**Table of mean nearest-neighbour distance and surface energy for films with (11-20) faces that contain tellurium**

This table covers 11 films with (11-20) faces that contain tellurium. For each of them it gives the mean nearest-neighbour distance and surface energy. The values come from PET-OMAD-S+D3(BJ) calculations run in UPET 0.3.1.

```
crystal             crystal structure    film  mean nearest-neighbour distance (Å)  surface energy (J/m²)
Hg5Te2Se2S(11-20)                 R3m   4.4 Å                               2.5882                    0.3
Hg3TeS2(11-20)                   P3m1   4.3 Å                               2.5049                    0.3
CdPbTeSe(11-20)                  P3m1   6.9 Å                               2.7052                    0.4
ZnCdTeSe(11-20)                  P3m1   8.5 Å                               2.5055                    0.4
Zn2Cd2TeS3(11-20)                P3m1  10.1 Å                               2.3822                    0.4
Cd2TeSe(11-20)                   P3m1   6.6 Å                               2.6261                    0.5
Zn4CdTe2Se3(11-20)                R3m   8.3 Å                               2.4651                    0.5
MgTe(11-20)                  wurtzite  11.5 Å                               2.7283                    0.5
ZnTe(11-20)                  wurtzite   8.6 Å                               2.5704                    0.5
GaCuTeS(11-20)                    R3m   7.9 Å                               2.3007                    0.6
Bi4Te3(11-20)                    R-3m   4.5 Å                               2.9306                    0.6
```

Sorted by mean nearest-neighbour distance, the table starts with GaCuTeS(11-20) at 2.3007 Å. It ends with Bi4Te3(11-20) at 2.9306 Å. No clear tendency links the surface energy to the mean nearest-neighbour distance here.